# Computed band gaps across crystals that contain oxygen

For 12 crystals that contain oxygen, band gaps were calculated with GPAW at the PBE level, and the results are collected below. All structures come from an earlier relaxation with PBEsol. Mean atomic masses were taken from the formulas, not from the calculations.

```json
[
  {"crystal": "CsRbAu2O4", "structure": "Amm2", "mean atomic mass (u)": 84.54, "band gap (eV)": 1.6},
  {"crystal": "ZrPbBi2O6", "structure": "Pmm2", "mean atomic mass (u)": 81.24, "band gap (eV)": 0.9},
  {"crystal": "KSn2BiO6", "structure": "P4/mmm", "mean atomic mass (u)": 58.15, "band gap (eV)": 1.7},
  {"crystal": "Hf2SiSnO8", "structure": "Immm", "mean atomic mass (u)": 52.65, "band gap (eV)": 2.2},
  {"crystal": "HfSiSnO6", "structure": "P2", "mean atomic mass (u)": 46.81, "band gap (eV)": 3.5},
  {"crystal": "YNbO4", "structure": "P2/c", "mean atomic mass (u)": 40.97, "band gap (eV)": 3.4},
  {"crystal": "BaAl2SnO6", "structure": "R32", "mean atomic mass (u)": 40.60, "band gap (eV)": 0.4},
  {"crystal": "V2Cd2O7", "structure": "C2/m", "mean atomic mass (u)": 39.88, "band gap (eV)": 2.4},
  {"crystal": "Zr3TiO8", "structure": "Pmm2", "mean atomic mass (u)": 37.46, "band gap (eV)": 2.6},
  {"crystal": "CaHfAl2O6", "structure": "Pmma", "mean atomic mass (u)": 36.85, "band gap (eV)": 4.2},
  {"crystal": "ZrSiO4", "structure": "I-4m2", "mean atomic mass (u)": 30.55, "band gap (eV)": 3.4},
  {"crystal": "AlPO4", "structure": "P3_121", "mean atomic mass (u)": 20.33, "band gap (eV)": 5.8}
]
```

- For band gap, the range runs from 0.4 eV for BaAl2SnO6 up to 5.8 eV for AlPO4.
- Crystals with a larger band gap mostly have a lower mean atomic mass, though not in every case.
- Against this trend, KSn2BiO6 has a larger band gap than BaAl2SnO6 (1.7 eV and 0.4 eV), but its mean atomic mass of 58.15 u is higher than the 40.60 u of BaAl2SnO6.